We calculate the density and density of states near the Fermi level of 8 crystals that contain silicon with LDA, using CP2K, and collect the values in the table below.

```
crystal    structure  density (g/cm³)  DOS within 0.2 eV of the Fermi level (states/eV per atom)
ZrTi2VSi4       Pmm2              5.0                                                       0.56
CaSi2       I4_1/amd              2.7                                                       0.25
Si2C          I4/mmm              2.4                                                       0.49
Ni2AgSi      Heusler              8.8                                                       0.52
SiGeC           P3m1              4.1                                                       0.18
Si2GeC         P-4m2              4.0                                                       0.19
SiGe2Sn          R3m              5.1                                                       0.04
Si2Sn3C3        P3m1              5.9                                                       0.19
```

The density of states near the Fermi level is highest for ZrTi2VSi4, at 0.56 states/eV per atom, and lowest for SiGe2Sn, at 0.04 states/eV per atom. We find no clear connection between the density of states near the Fermi level and the density of these crystals. For the crystals that contain germanium, 3 in number, the mean density of states near the Fermi level is 0.14 states/eV per atom, while the remaining crystals average 0.40 states/eV per atom.